For 10 crystals of space group P-3m1, the table gives net spin moment per atom, elastic constant C33 and bulk modulus. The values come from PBE calculations that I run in the unnamed plane-wave code.

```
crystal     net moment per atom (μB)  C33 (GPa)  bulk modulus (GPa)
Fe2Ni9Pt                       0.975     364.85                 200
Fe3Co2Ni                       2.086     333.18                 184
NiCu3Pt2                       0.036     292.59                 187
Ba3ZrRu2O9                     0.267     268.88                 160
Zn2NiO3                        0.000     265.83                 173
Mn2Pd                          2.488     212.35                  94
Mn2NiO3                        0.000     209.20                 161
Mn3CdTe4                       1.608      61.48                  49
Cs4PtIrF12                     0.056      18.33                  16
Cs4PtRhF12                     0.056      17.96                  15
```

Of all the crystals here, Fe2Ni9Pt comes out with the highest bulk modulus (200 GPa), while Cs4PtRhF12 has the lowest (15 GPa). Crystals with a higher bulk modulus mostly have a higher elastic constant C33 as well, though not without exception.

Compare NiCu3Pt2 with Fe3Co2Ni. The bulk modulus is 187 GPa for NiCu3Pt2 and 184 GPa for Fe3Co2Ni. The elastic constant C33 is 292.59 GPa and 333.18 GPa. So NiCu3Pt2 has the higher bulk modulus and yet the lower elastic constant C33. Averaged over the crystals that contain nickel, 5 in all, the bulk modulus is 181 GPa. For the rest it is 67 GPa. These calculations do not show whether all of these crystals can be made, and some of them exist only on paper.